## Point defects in crystals that contain germanium: maximum gap near the Fermi level and outward shift of the neighbours

For each of 9 point defects in crystals that contain germanium, the table gives maximum gap near the Fermi level and outward shift of the neighbours. Values are results of r2SCAN calculations carried out with the unnamed code.

```
crystal    crystal structure                                               defect  max. gap near the Fermi level (eV)  mean outward shift of neighbours (Å)
SiGe2Sn                P-4m2                  Sn-on-Ge antisite, cell of 32 atoms                               0.211                                 0.131
GeSn4Te5                R-3m    Sn-on-Te antisite (site 3 of 3), cell of 30 atoms                               0.237                                -0.140
TiPtGe          half-Heusler                  Ti-on-Pt antisite, cell of 48 atoms                               0.255                                 0.017
SiGe                wurtzite                  Ge-on-Si antisite, cell of 36 atoms                               0.651                                 0.038
Ge2SiN4                   Cc            N vacancy (site 2 of 4), cell of 27 atoms                               0.795                                -0.071
GeSn3O8                 P2/m                  Sn-on-Ge antisite, cell of 48 atoms                               1.933                                 0.121
SiGeSnN4                  Pm    Si-on-Sn antisite (site 1 of 2), cell of 28 atoms                               2.321                                -0.265
SiGe2SnO8               C2/m  O vacancy (next to 2 Ge and 1 Si), cell of 35 atoms                               2.361                                 0.035
Si3GeO8                 Cmmm    Ge-on-Si antisite (site 1 of 2), cell of 48 atoms                               4.831                                 0.069
```

No clear relation between the maximum gap near the Fermi level and the outward shift of the neighbours is apparent in this table. For the 3 crystals in the table that contain oxygen, the maximum gap near the Fermi level averages 3.042 eV. The remaining crystals average 0.745 eV.